**Results for crystals of four elements: minimum direct gap and formation energy**

For 15 crystals of four elements, the minimum direct gap and formation energy were calculated with PBE in VASP 6.6.1. The values are collected in the following table. The mean atomic mass in the table is not a calculated result but follows directly from the chemical formula.

| crystal | structure | minimum direct gap (eV) | formation energy (eV/atom) | mean atomic mass (u) |
|---|---|---|---|---|
| Cs2YAuCl6 | Fm-3m | 2.4 | −1.75 | 76.44 |
| NaAlMo2O8 | P2 | 2.4 | −2.17 | 30.82 |
| LaSc2BiO6 | P3m1 | 2.0 | −2.77 | 53.38 |
| TaPb2BiO6 | R-3 | 2.0 | −1.76 | 90.03 |
| MgZn3SeS3 | Pm | 1.9 | −0.92 | 49.45 |
| Sr2ScTaO6 | Pmm2 | 1.7 | −3.15 | 49.71 |
| TaSbP4O10 | Pc | 1.6 | −1.70 | 36.66 |
| Cd4SiGeO8 | I-4 | 1.4 | −1.58 | 48.45 |
| RbK3SeS4 | R3m | 1.4 | −0.68 | 45.55 |
| BeCd2SeS2 | Imm2 | 1.2 | −0.65 | 62.82 |
| K2Cd2I3Cl3 | P-4m2 | 1.1 | −1.19 | 79.01 |
| SrHgPbSe3 | P-6 | 0.9 | −0.53 | 122.05 |
| YScAlN3 | Pmmm | 0.6 | −1.40 | 33.81 |
| Na2LiInP2 | P-4m2 | 0.4 | −0.48 | 38.28 |
| Sn4PbTe4Se | I4mm | 0.2 | −0.32 | 127.14 |

The minimum direct gap and the formation energy tend to move in opposite directions: where the minimum direct gap is larger, the formation energy is mostly lower. The comparison of Cs2YAuCl6 with Sr2ScTaO6 departs from the trend: the minimum direct gap is 2.4 eV for Cs2YAuCl6 and 1.7 eV for Sr2ScTaO6, but the formation energy is −1.75 eV/atom and −3.15 eV/atom, so Cs2YAuCl6 has the higher value. With −0.32 eV/atom, the formation energy of Sn4PbTe4Se is the highest in the table. That of Sr2ScTaO6, −3.15 eV/atom, is the lowest.